All the values in the table below come from calculations, not measurements: LDA in GPAW 26.7.0 was used to work out the Fermi velocity, lattice parameter a, density and density of states near the Fermi level of 7 crystals with the half-Heusler structure that contain gold. Keep in mind that volumes from LDA tend to be a little smaller than measured, which makes the densities slightly too high.

```
crystal  mean Fermi velocity (×10⁵ m/s)   a (Å)  density (g/cm³)  DOS within 0.2 eV of the Fermi level (states/eV per atom)
InCuAu                           11.209  6.1066            10.95                                                        0.4
MgAuSb                            7.020  6.3896             8.73                                                        0.2
ZnGaAu                           12.360  5.9626            10.40                                                        0.3
InAuBi                            8.160  6.7150            11.42                                                        0.6
InAuGe                            9.254  6.3273            10.08                                                        0.4
AlGaAu                           11.686  5.9817             9.11                                                        0.3
MgAuSn                           10.258  6.3530             8.81                                                        0.3
```

Of the crystals in the table, ZnGaAu has the highest Fermi velocity, at 12.360 ×10⁵ m/s, and MgAuSb has the lowest, at 7.020 ×10⁵ m/s. Broadly speaking, where the Fermi velocity is higher, the lattice parameter a is smaller. Not every pair follows this. The lattice parameter a of InAuBi (6.7150 Å) is larger than that of MgAuSb (6.3896 Å), even though InAuBi has a higher Fermi velocity, 8.160 ×10⁵ m/s against 7.020 ×10⁵ m/s.